The following band gap and effective electron mass of 10 crystals that contain indium were calculated with CP2K at the LDA level. Before these calculations, all structures had been relaxed with PBE. The mean atomic mass is not a calculated result but follows from the formula.

```
crystal       structure  band gap (eV)  mean atomic mass (u)  electron mass (mₑ)
Sc2GaInO6            R3           2.92                 37.04               0.423
Mg2AlGaIn2O8         Pm           1.96                 35.92               0.255
ScAl2InN4          P3m1           1.64                 33.72               0.274
YSc2AlIn2N6          Cm           1.63                 43.29               0.306
Al3Ga3In2N8          Cm           1.29                 39.49               0.173
ScInCdO4            R3m           1.07                 48.03               0.220
Y2Sc2AlIn3N8         P2           1.04                 46.95               0.180
YSc2In2N5          Imm2           0.87                 47.85               0.260
GaIn3O6              Cm           0.81                 51.02               0.154
Ga3InN4             R3m           0.45                 47.50               0.077
```

The mean atomic mass tends to run against the band gap: a larger band gap usually comes with a lower mean atomic mass. Sc2GaInO6 and ScAl2InN4 go against this tendency: Sc2GaInO6 has the larger band gap (2.92 eV against 1.64 eV), yet its mean atomic mass is higher (37.04 u against 33.72 u).

The band gap ranges from 0.45 eV for Ga3InN4 to 2.92 eV for Sc2GaInO6. Similar band gaps (1.64 eV for ScAl2InN4, 1.63 eV for YSc2AlIn2N6) come here with clearly different mean atomic masses, 33.72 u and 43.29 u.